# Results for films that contain phosphorus: ionisation energy, minimum direct gap and electron affinity

For 9 films that contain phosphorus I calculated the ionisation energy, minimum direct gap and electron affinity with WC, using GPAW 26.7.0. The results are in the table. The structures were not relaxed in these runs, as that had already been done with PBEsol.

| crystal | crystal structure | film | ionisation energy (eV) | minimum direct gap (eV) | electron affinity (eV) |
|---|---|---|---|---|---|
| Al2GaIn2P5(010) | Cm | 6.0 Å | 5.4 | 0.75 | 4.876 |
| Ga2InP3(010) | Imm2 | 5.9 Å | 5.4 | 0.82 | 5.185 |
| AlGaPN(010) | Cm | 8.7 Å | 4.8 | 0.83 | 3.978 |
| InP(110) | zinc blende | 14.5 Å | 5.2 | 0.99 | 4.180 |
| Al2Ga3AsP4(010) | Cm | 7.8 Å | 5.5 | 1.45 | 4.298 |
| Li3AgPCl(11-20) | R3m | 10.6 Å | 4.4 | 1.59 | 2.920 |
| Al2SbP(11-20) | R3m | 4.1 Å | 5.4 | 1.90 | 3.571 |
| AlGaInP3(11-20) | P3m1 | 4.0 Å | 5.6 | 2.09 | 3.660 |
| Na3PSeS3(001) | – | 14 Å, Se at the surface | 5.8 | 2.13 | 3.633 |

The smallest minimum direct gap belonged to Al2GaIn2P5(010) (0.75 eV) and the largest minimum direct gap to Na3PSeS3(001) (2.13 eV). Crystals with a larger minimum direct gap mostly had a smaller electron affinity. One exception was Al2Ga3AsP4(010): its minimum direct gap was larger than that of AlGaPN(010) (1.45 eV against 0.83 eV), yet its electron affinity was larger (4.298 eV against 3.978 eV). With almost equal minimum direct gap, 0.82 eV for Ga2InP3(010) and 0.83 eV for AlGaPN(010), the two still differed clearly in electron affinity, 5.185 eV against 3.978 eV.